The table holds calculated maximum atomic spin moment, volume per atom and formation energy. It covers 13 crystals of space group C222. The method is PBE+U, and the program is VASP. Unlike the other columns, the mean atomic mass needs no calculation. It is fixed by the formula.

| crystal | max. spin moment of an atom (μB) | mean atomic mass (u) | volume per atom (Å³) | formation energy (eV/atom) |
|---|---|---|---|---|
| NaNiSi2O6 | 2.15 | 23 | 14.53 | −2.41 |
| Mg3Fe9O16 | 4.30 | 30 | 11.17 | −2.00 |
| Mn7Cr4NiO16 | 4.58 | 32 | 11.35 | −2.10 |
| Zn3Cr8CoO16 | 2.94 | 33 | 10.86 | −2.23 |
| Mn7Fe4CuO16 | 4.53 | 33 | 11.43 | −1.84 |
| Zn3Cr4Fe5O16 | 4.30 | 34 | 11.05 | −1.99 |
| Ba2SrV6O18 | 0.00 | 35 | 16.17 | −2.69 |
| La3YV4O16 | 0.00 | 40 | 15.14 | −3.22 |
| TlFeSi2O6 | 4.25 | 41 | 15.95 | −2.33 |
| Lu3YV4O16 | 0.00 | 45 | 13.23 | −3.21 |
| FeHgGe2O6 | 3.71 | 50 | 17.39 | −1.61 |
| MnFe3Sb8O16 | 4.61 | 52 | 16.84 | −1.75 |
| Fe3CoSb8O16 | 3.74 | 52 | 16.49 | −1.69 |

The mean maximum atomic spin moment is 0.00 μB for the 3 crystals that contain vanadium. For the remaining crystals it is 3.91 μB. A larger maximum atomic spin moment tends to go with a higher formation energy. Mn7Cr4NiO16 and FeHgGe2O6 are one exception to this. The maximum atomic spin moment of Mn7Cr4NiO16 is larger (4.58 μB against 3.71 μB). Its formation energy is lower (−2.10 eV/atom against −1.61 eV/atom).